The following table covers 11 crystals that contain cobalt. It shows their calculated net spin moment per atom outside the frozen 4f shells and volume per atom, obtained with PBE in VASP 6.6.1. One column needs no calculation at all. The mean atomic mass comes straight from the chemical formula. It is worth remembering that some of these crystals exist only on paper. Calculations of this kind cannot show whether all of them can be made.

| crystal | net moment per atom, without frozen 4f (μB) | mean atomic mass (u) | volume per atom (Å³) |
|---|---|---|---|
| NdAl9Co2 (P6/mmm) | 0.0 | 42 | 17.2 |
| PrCoP4 (Pbam) | 0.0 | 54 | 19.0 |
| Nd2Co17B3 (R-3m) | 1.0 | 60 | 12.2 |
| LaPr3Co8P8 (P4/mmm) | 0.2 | 64 | 15.7 |
| Dy2V12Co5 (R-3m) | 0.1 | 65 | 14.6 |
| Ho2Ga6CoSi4 (R-3m) | 0.0 | 71 | 19.0 |
| ErGa6Co6 (Immm) | 0.2 | 72 | 13.6 |
| Tb2Ga12Co (P4/nbm) | 0.0 | 81 | 18.5 |
| TmGa3Co (Cmcm) | 0.0 | 87 | 17.2 |
| Tb2Hf2Co4Ge7 (I4/mmm) | 0.0 | 95 | 16.1 |
| PrCoSb (Amm2) | 0.0 | 107 | 22.6 |

For the volume per atom, the two ends of the range are PrCoSb and Nd2Co17B3. PrCoSb sits at the top with 22.6 Å³, and Nd2Co17B3 sits at the bottom with 12.2 Å³. Most crystals with a larger volume per atom have a smaller net spin moment per atom outside the frozen 4f shells. This is a tendency, not a strict rule. Not every pair fits. Compare LaPr3Co8P8 (volume per atom 15.7 Å³, net spin moment per atom outside the frozen 4f shells 0.2 μB) with Dy2V12Co5 (volume per atom 14.6 Å³, net spin moment per atom outside the frozen 4f shells 0.1 μB). The volume per atom is larger for LaPr3Co8P8, and yet the net spin moment per atom outside the frozen 4f shells is larger. Of the crystals in the table, 3 contain praseodymium. These have a mean volume per atom of 19.1 Å³. The other crystals have a mean of 16.1 Å³.